Electron affinity, mean nearest-neighbour distance and ionisation energy of single layers that contain tellurium

The table below lists the electron affinity, mean nearest-neighbour distance and ionisation energy of 10 single layers that contain tellurium. All values were calculated with r2SCAN in GPAW.

| crystal | electron affinity (eV) | mean nearest-neighbour distance (Å) | ionisation energy (eV) |
|---|---|---|---|
| PtTe2 | 4.089 | 2.6845 | 4.917 |
| Pt2SnTe6 | 4.397 | 2.7140 | 4.923 |
| SnTe2 | 5.369 | 2.9495 | 5.391 |
| In2PbTe4 | 5.342 | 3.0148 | 5.424 |
| Sn3Te2Se4 | 5.288 | 2.7538 | 5.518 |
| Pt2SnTe4S2 | 4.270 | 2.5535 | 5.556 |
| GaInTe2 | 3.849 | 2.6857 | 5.573 |
| GaIn5Te3Se3 | 3.978 | 2.6413 | 5.839 |
| Al2GaIn3Te2Se4 | 3.936 | 2.5328 | 5.886 |
| In3TeSeS | 4.143 | 2.6234 | 6.050 |

The table shows a tendency for the mean nearest-neighbour distance to grow as the electron affinity grows. The tendency does not hold for Pt2SnTe4S2 and GaInTe2: Pt2SnTe4S2 has the larger electron affinity, 4.270 eV against 3.849 eV, but a smaller mean nearest-neighbour distance, 2.5535 Å against 2.6857 Å.